# Films with (10-10) faces that contain antimony: band gap, mean nearest-neighbour distance and electron affinity

Listed: 8 films with (10-10) faces that contain antimony, with their band gap, mean nearest-neighbour distance and electron affinity from PBEsol calculations in GPAW.

```
crystal	crystal structure	film	band gap (eV)	mean nearest-neighbour distance (Å)	electron affinity (eV)
Ga6SbAs5(10-10)	P31m	12.1 Å	0.98	2.4587	4.0
Ga3Sb2As(10-10)	–	11 Å, As at the surface	0.60	2.5414	4.2
GaSb(10-10)	–	11 Å, Sb at the surface	0.41	2.6183	4.1
In3Sb2P(10-10)	–	12 Å, P at the surface	0.39	2.6705	4.6
In3Sb2As(10-10)	–	12 Å, As at the surface	0.51	2.7140	4.3
InSb(10-10)	–	12 Å, Sb at the surface	0.58	2.7922	4.0
In3BiSb2(10-10)	–	12 Å, Bi at the surface	0.40	2.8170	3.8
K2Sn2SbAs(10-10)	–	7 Å, Sb at the surface	0.32	2.9095	3.0
```

The largest band gap belongs to Ga6SbAs5(10-10), at 0.98 eV. The smallest belongs to K2Sn2SbAs(10-10), at 0.32 eV. Mean nearest-neighbour distance and band gap mostly run opposite: a larger mean nearest-neighbour distance usually means a smaller band gap. InSb(10-10) and GaSb(10-10) go against this. InSb(10-10) has the larger mean nearest-neighbour distance (2.7922 Å against 2.6183 Å), yet its band gap is larger: 0.58 eV against 0.41 eV. For the 3 crystals that contain gallium, the band gap averages 0.66 eV. For the remaining crystals it averages 0.44 eV.